Calculated mean nearest-neighbour distance and formation energy of crystals of space group P4/mmm

I calculated the mean nearest-neighbour distance and formation energy of 9 crystals of space group P4/mmm with PET-OMAD-S, using UPET 0.3.1, and put the results in the table below. I didn't compute the mean atomic mass. It is simply worked out from the formula.

\begin{tabular}{lrrr}
\hline
crystal & mean nearest-neighbour distance (Å) & formation energy (eV/atom) & mean atomic mass (u) \\
\hline
La6MgSi & 3.36 & -0.2841 & 110.73 \\
NaGaTeSe & 2.84 & -0.3277 & 74.82 \\
Al6CuAg & 2.75 & -0.0003 & 41.66 \\
BaCa2BiN & 2.73 & -0.9351 & 88.09 \\
TiRh2W & 2.69 & -0.4124 & 109.38 \\
TiZnPd2 & 2.67 & -0.5793 & 81.52 \\
LiAgSe & 2.51 & -0.3861 & 64.59 \\
TiNbN2 & 2.15 & -1.5605 & 42.20 \\
TiWN2 & 2.12 & -0.9639 & 64.93 \\
\hline
\end{tabular}

La6MgSi has the largest mean nearest-neighbour distance in the table at 3.36 Å, and TiWN2 has the smallest mean nearest-neighbour distance at 2.12 Å. Crystals with a larger mean nearest-neighbour distance mostly have a higher formation energy as well, though not in every case. One case that doesn't fit is BaCa2BiN compared with LiAgSe. The mean nearest-neighbour distance of BaCa2BiN is 2.73 Å and that of LiAgSe is 2.51 Å, but the formation energy of BaCa2BiN (-0.9351 eV/atom) is lower than the -0.3861 eV/atom of LiAgSe. I find almost equal mean nearest-neighbour distance values for Al6CuAg and BaCa2BiN, 2.75 Å and 2.73 Å, but a clear gap in the formation energy, -0.0003 eV/atom against -0.9351 eV/atom.